## Results for crystals of space group P6/mmm that contain tin: density, volume per atom and formation energy

The following table covers 8 crystals of space group P6/mmm that contain tin. It shows their calculated density, volume per atom and formation energy, obtained with r2SCAN in GPAW. The mean atomic mass is not a calculated result. It follows directly from the formula of each crystal.

```
crystal,density (g/cm³),volume per atom (Å³),mean atomic mass (u),formation energy (eV/atom)
Si2Sn,4.786,20.227,58.3,0.587
SrSn2,5.450,33.012,108.3,-0.463
BaSn5,6.651,30.412,121.8,-0.268
SnSb,7.134,27.988,120.2,0.174
YV6Sn6,7.641,18.502,85.1,-0.273
YNb6Sn6,8.142,21.314,104.5,-0.367
MgCo6Sn6,8.818,15.792,83.9,0.100
CoSn,8.870,16.627,88.8,0.043
```

For most crystals here, the density and the volume per atom change in opposite directions. A higher density usually comes with a smaller volume per atom. BaSn5 and Si2Sn go against this tendency. BaSn5 has the higher density of the two (6.651 g/cm³ and 4.786 g/cm³), but its volume per atom of 30.412 Å³ is larger than that of Si2Sn, which is 20.227 Å³. Why is BaSn5 denser than Si2Sn when its volume per atom is larger? Its atoms are heavier on average, with 121.8 u against 58.3 u. Density equals mean atomic mass divided by volume per atom, and here the mass wins. CoSn has the highest density in the table, 8.870 g/cm³. At the other end, Si2Sn has the lowest density, 4.786 g/cm³.